## Crystals that contain ruthenium: maximum zone-centre phonon frequency without LO shift, elastic constant C33, mean nearest-neighbour distance and shear modulus

Each row is one of 12 crystals that contain ruthenium, and the columns give its maximum zone-centre phonon frequency without LO shift, elastic constant C33, mean nearest-neighbour distance and shear modulus as calculated with PET-OMat-S using UPET.

```
crystal,structure,"max. phonon at Γ, no LO shift (cm⁻¹)",C33 (GPa),mean nearest-neighbour distance (Å),shear modulus (GPa)
TaRu,P4/mmm,146.0,336,2.7574,65.88
Mn3Ru3Sn2,P4mm,234.2,144,2.6709,50.77
CoNiRu2,P-6m2,273.8,422,2.5405,114.93
Nb3V3Ru2,R3m,279.7,282,2.6607,71.96
VRu4Ge,P-6,336.3,251,2.4476,63.82
Co2NiRuSi8,R3m,364.5,227,2.3242,46.63
TiRuSi4,R-3m,379.0,287,2.4754,55.60
La2FeRuSi2,P-4m2,389.5,60,2.6136,34.06
Al7Ni2Cu3Ru2,P4mm,395.7,215,2.5477,70.08
TiNiRuSi2,I-4m2,529.8,306,2.4175,60.00
HfRu2N3,P-3m1,600.4,400,2.1383,145.53
Ru2SnPbO6,P4/mmm,629.5,226,2.1458,48.29
```

Among these crystals, La2FeRuSi2 has the lowest elastic constant C33 (60 GPa) and CoNiRu2 the highest (422 GPa). There is a clear tendency in the table. Crystals whose elastic constant C33 is higher usually have a shear modulus that is higher. One pair that goes against it is TiRuSi4 (elastic constant C33 287 GPa, shear modulus 55.60 GPa) and Al7Ni2Cu3Ru2 (elastic constant C33 215 GPa, shear modulus 70.08 GPa). TiRuSi4 has the higher elastic constant C33, yet its shear modulus is lower.